The table below lists the minimum direct gap and effective electron mass of 6 crystals of three elements, calculated with PBEsol+D3(BJ) in GPAW. Prior to these calculations, the structures had been relaxed with PBEsol.

```
crystal   structure  minimum direct gap (eV)  electron mass (mₑ)
NaNO3          R-3c                    3.312               2.410
CaSeO4       I4_1/a                    3.485               0.546
BaIF         P4/nmm                    3.768               0.452
NaHS         Pmc2_1                    3.021               0.424
CsCu2Br3       Cmcm                    1.461               0.305
Cd4SeS3       P-43m                    0.860               0.094
```

Of all crystals listed, BaIF shows the largest minimum direct gap (3.768 eV). At the other end of the range stands Cd4SeS3, with 0.860 eV. The data suggest that effective electron mass and minimum direct gap are linked, in the sense that a larger minimum direct gap is mostly found together with a larger effective electron mass. A counterexample is provided by NaNO3 and BaIF. The former has the larger effective electron mass, 2.410 mₑ as opposed to 0.452 mₑ, but the smaller minimum direct gap, 3.312 eV as opposed to 3.768 eV.